# Crystals that contain platinum: mean nearest-neighbour distance and density

For 15 crystals that contain platinum, the table gives the mean nearest-neighbour distance and density as calculated with PET-OMat-S in UPET. The formula gives the mean atomic mass directly, independent of the calculations.

| crystal | mean atomic mass (u) | mean nearest-neighbour distance (Å) | density (g/cm³) |
|---|---|---|---|
| CePt (CsCl type) | 168 | 3.09 | 12.2 |
| GdYPt2Pb2 (R3m) | 175 | 2.92 | 11.2 |
| ScPt2Sn (Heusler) | 138 | 2.87 | 12.7 |
| Pt3Rh (Cu3Au type) | 172 | 2.78 | 18.8 |
| K2PtBr6 (Fm-3m) | 84 | 2.78 | 4.2 |
| TiPt (P4/mmm) | 121 | 2.77 | 12.7 |
| PtIr (P4/mmm) | 194 | 2.76 | 21.4 |
| Mn5Fe3Pt8 (Amm2) | 125 | 2.70 | 14.3 |
| Fe5Pd4Pt (P4/mmm) | 90 | 2.68 | 10.8 |
| MnAl2FePt4 (R-3m) | 118 | 2.65 | 13.3 |
| Al3NiPtRh (P4mm) | 73 | 2.57 | 9.0 |
| CoNi2Pt (C2/m) | 93 | 2.52 | 12.7 |
| KPtS6I (P312) | 61 | 2.49 | 3.6 |
| Pt2SiGe (Pmn2_1) | 123 | 2.48 | 12.7 |
| Ni2Pd2PtSi3 (Pm) | 76 | 2.34 | 9.0 |

PtIr has the highest density in the table, 21.4 g/cm³, and KPtS6I has the lowest density, 3.6 g/cm³. Where the density is higher, the mean atomic mass tends to be higher too.

Compare MnAl2FePt4 and GdYPt2Pb2. The density of MnAl2FePt4 is higher, 13.3 g/cm³ against 11.2 g/cm³, but its mean atomic mass is lower: 118 u against 175 u. The volume per atom explains the result. For GdYPt2Pb2 it is 25.9 Å³, for MnAl2FePt4 only 14.7 Å³. Since density is the mean atomic mass divided by this volume, GdYPt2Pb2 ends up less dense even though its atoms weigh more.